The minimum direct gaps of crystals of space group Fddd

This table gives the minimum direct gaps for 6 crystals of space group Fddd. The values come from calculations with r2SCAN+rVV10, done in VASP 6.6.1. All structures had first been relaxed with r2SCAN. The mean atomic mass is not a result of the calculations. It follows from the formula.

```
crystal	minimum direct gap (eV)	mean atomic mass (u)
Ga2Ru	1.139	80.17
K2TaAgS4	2.756	61.91
K2AgSbS4	2.147	54.51
Al2Ru	1.331	51.68
K2NbAgS4	2.424	50.90
K2VAgS4	1.629	45.66
```

The minimum direct gap is largest for K2TaAgS4, with 2.756 eV. It is smallest for Ga2Ru, with 1.139 eV. The data give no clear trend between the minimum direct gap and the mean atomic mass. Along K2VAgS4 1.629 eV, K2NbAgS4 2.424 eV, K2TaAgS4 2.756 eV, one element is replaced by the next one down its group. Each step raises the minimum direct gap.